Films that contain palladium and their density of states near the Fermi level and maximum atomic spin moment

Here we have 21 films that contain palladium, and for each one the table lists the density of states near the Fermi level and maximum atomic spin moment, which we calculated with PBE in SIESTA. Just so it's clear, the relaxation of the structures was done earlier, with PBEsol.

| crystal | crystal structure | film | DOS within 0.2 eV of the Fermi level (states/eV per atom) | max. spin moment of an atom (μB) |
|---|---|---|---|---|
| Ni5Pd(100) | C2/m | 15.1 Å | 1.7 | 0.81 |
| Ni3Pd(110) | – | 8 Å, Pd at the surface | 1.7 | 0.76 |
| Ni3AuPd(100) | – | 7 Å, Au at the surface | 1.6 | 0.77 |
| CoNiPd2(110) | – | 8 Å, Co at the surface | 1.6 | 2.10 |
| Ni6AuPd(110) | – | 8 Å, Au at the surface | 1.6 | 0.73 |
| NiPd(11-20) | R-3m | 9.3 Å | 1.6 | 0.91 |
| CoNiPdPt(110) | P4mm | 3.8 Å | 1.5 | 2.08 |
| InNi6Pd(110) | – | 8 Å, In at the surface | 1.5 | 0.61 |
| Ni3PdPt2(100) | – | 8 Å, Pt at the surface | 1.5 | 0.80 |
| NiCuPd2(110) | – | 8 Å, Cu at the surface | 1.4 | 0.80 |
| Co2Pd3(001) | – | 10 Å, Co at the surface | 1.2 | 2.08 |
| FeNi2Pd2Pt(100) | C2 | 4.3 Å | 1.1 | 3.16 |
| FePdRu6(0001) | – | 8 Å, Pd at the surface | 1.1 | 1.29 |
| MnCrNiPd(110) | – | 8 Å, Cr at the surface | 1.1 | 3.62 |
| Co3Pd(100) | Imm2 | 7.7 Å | 1.1 | 2.02 |
| MnCoNiPd(110) | – | 8 Å, Co at the surface | 1.0 | 3.51 |
| Fe3Pd(110) | Fm-3m | 6.2 Å | 1.0 | 3.03 |
| Co2Pd(0001) | – | 12 Å, Pd at the surface | 0.9 | 1.77 |
| Mn2Ni3Pd(100) | – | 8 Å, Mn at the surface | 0.9 | 4.01 |
| Mn3AuPd2(010) | Cmmm | 18.1 Å | 0.6 | 4.29 |
| Mn2NiPd(110) | – | 8 Å, Mn at the surface | 0.5 | 3.96 |

Among these crystals, Mn3AuPd2(010) has the largest maximum atomic spin moment, 4.29 μB, while InNi6Pd(110) has the smallest, 0.61 μB. A crystal with a higher density of states near the Fermi level here usually has a smaller maximum atomic spin moment, though it isn't a strict rule. Against the trend, Ni5Pd(100) has a higher density of states near the Fermi level than InNi6Pd(110), 1.7 states/eV per atom against 1.5 states/eV per atom, and a maximum atomic spin moment that is larger, 0.81 μB against 0.61 μB. Take the 5 crystals that contain manganese. Their mean maximum atomic spin moment is 3.88 μB. For the remaining crystals it's 1.48 μB.